Calculations with EAM in LAMMPS 22 Jul 2025 gave the minimum optical phonon frequency and Young's modulus shown here. The set covers 7 crystals that contain cobalt.

| crystal | structure | min. optical phonon at Γ (cm⁻¹) | Young's modulus (GPa) |
|---|---|---|---|
| Co2Cu4PdPt | P4mm | 52.3 | 127 |
| Fe4Co3Pt | Im-3m | 80.9 | 208 |
| CoNi2Pt3 | C2/m | 84.0 | 168 |
| ZrCo2 | cubic Laves | 105.1 | 170 |
| FeCo2Au4 | R-3m | 29.9 | 121 |
| Al7Co | Cmmm | 116.7 | 96 |
| CoNiCu2 | Pmmm | 123.5 | 177 |

Of all entries, CoNiCu2 shows the highest minimum optical phonon frequency, 123.5 cm⁻¹. At the other end is FeCo2Au4, with 29.9 cm⁻¹. Plotted against the minimum optical phonon frequency, the Young's modulus shows no clear pattern.